The density of states near the Fermi level, surface energy and work function of 6 films with (10-10) faces were computed at the LDA level with GPAW 26.7.0. The table below gives the results.

```
crystal         crystal structure    film  DOS within 0.2 eV of the Fermi level (states/eV per atom)  surface energy (J/m²)  work function (eV)
ZrN(10-10)              NiAs type  10.9 Å                                                      0.394                  2.595                3.60
Zr2HfN3(10-10)              P-3m1   8.3 Å                                                      0.497                  3.105                4.01
AgAuSn2(10-10)              P-3m1  11.2 Å                                                      0.495                  0.839                4.56
MnPdGe(10-10)               P-62m  10.0 Å                                                      0.522                  1.799                4.83
Ru(10-10)                     hcp  11.6 Å                                                      1.117                  3.529                5.13
CoPd(10-10)                 P-3m1   6.8 Å                                                      1.199                  2.119                5.37
```

The largest work function in the table belonged to CoPd(10-10) (5.37 eV), the smallest to ZrN(10-10) (3.60 eV). Crystals with a larger work function mostly had a higher density of states near the Fermi level as well. Against this, AgAuSn2(10-10) had a larger work function than Zr2HfN3(10-10) (4.56 eV and 4.01 eV), while its density of states near the Fermi level was lower (0.495 states/eV per atom and 0.497 states/eV per atom).